Density and volume per atom, crystals that contain silicon

16 crystals that contain silicon with their density and volume per atom, calculated with PBE in VASP. Mean atomic mass follows from the formula, not from the calculations.

| crystal | density (g/cm³) | mean atomic mass (u) | volume per atom (Å³) |
|---|---|---|---|
| AuSi3 (Fm-3m) | 7.13 | 70.3 | 16.4 |
| CaSi2S2 (I4/mmm) | 2.59 | 32.1 | 20.6 |
| Si3C (P6/mmm) | 3.17 | 24.1 | 12.6 |
| SiC2 (Immm) | 2.34 | 17.4 | 12.3 |
| SiSb2 (Pnnm) | 5.77 | 90.5 | 26.0 |
| CdAg2SiTe4 (I-4) | 5.55 | 108.3 | 32.4 |
| Si2Ge3 (Pmmm) | 4.60 | 54.8 | 19.8 |
| Si2Ge3 (I-4) | 4.09 | 54.8 | 22.3 |
| Y2Si2F (P4/mmm) | 4.10 | 50.6 | 20.5 |
| RuSi6 (P4/mmm) | 3.99 | 38.5 | 16.0 |
| SiBi2Te5 (P3m1) | 7.15 | 135.5 | 31.5 |
| Si4BN3 (P1) | 2.60 | 20.6 | 13.2 |
| Li2SiN3 (P6/mmm) | 3.03 | 14.0 | 7.7 |
| Si3Ge (Fm-3m) | 4.15 | 39.2 | 15.7 |
| Si2F3 (R-3m) | 2.52 | 22.6 | 14.9 |
| Si4Se3 (P-42m) | 3.44 | 49.9 | 24.1 |

Of all entries, CdAg2SiTe4 has the largest volume per atom and Li2SiN3 the smallest volume per atom, with 32.4 Å³ and 7.7 Å³. Crystals with a larger volume per atom mostly have a higher mean atomic mass. An exception is Si4Se3: its volume per atom is larger than that of AuSi3 (24.1 Å³ against 16.4 Å³), yet its mean atomic mass is lower (49.9 u against 70.3 u).